### Calculated work function, density of states near the Fermi level and maximum atomic spin moment of films that contain tellurium

The following table summarises the work function, density of states near the Fermi level and maximum atomic spin moment obtained so far for 8 films that contain tellurium. Every value comes from a calculation with PBEsol, run in VASP 6.6.1.

```
crystal          crystal structure                     film  work function (eV)  DOS within 0.2 eV of the Fermi level (states/eV per atom)  max. spin moment of an atom (μB)
Fe3Te4S2(010)                    –    9 Å, S at the surface                 5.0                                                        0.7                              0.25
CrFeTeSe(11-20)               P3m1                    5.8 Å                 4.8                                                        0.7                              2.86
Cr2Te3(11-20)                  R-3                   13.5 Å                 5.0                                                        0.5                              3.17
Mn3FeTe4(10-10)              P-3m1                    7.1 Å                 4.5                                                        0.8                              3.64
Mn3Sn2Te5(110)                   –  10 Å, Sn at the surface                 3.9                                                        0.6                              3.75
Cr3Te2Se(11-20)              P-6m2                    5.7 Å                 4.2                                                        0.4                              3.82
Mn3Zn2Te5(110)                   –  10 Å, Zn at the surface                 4.3                                                        0.5                              3.86
MnTe(110)                        –  10 Å, Mn at the surface                 4.0                                                        0.8                              4.08
```

- As the work function becomes larger, the maximum atomic spin moment generally becomes smaller, though a few crystals may depart from this pattern.
- This tendency does not hold everywhere. Mn3Zn2Te5(110) has a larger work function than Mn3Sn2Te5(110) (4.3 eV against 3.9 eV), yet its maximum atomic spin moment of 3.86 μB is larger than the 3.75 μB of Mn3Sn2Te5(110).
- The largest maximum atomic spin moment in the table belongs to MnTe(110) (4.08 μB), and the smallest to Fe3Te4S2(010) (0.25 μB).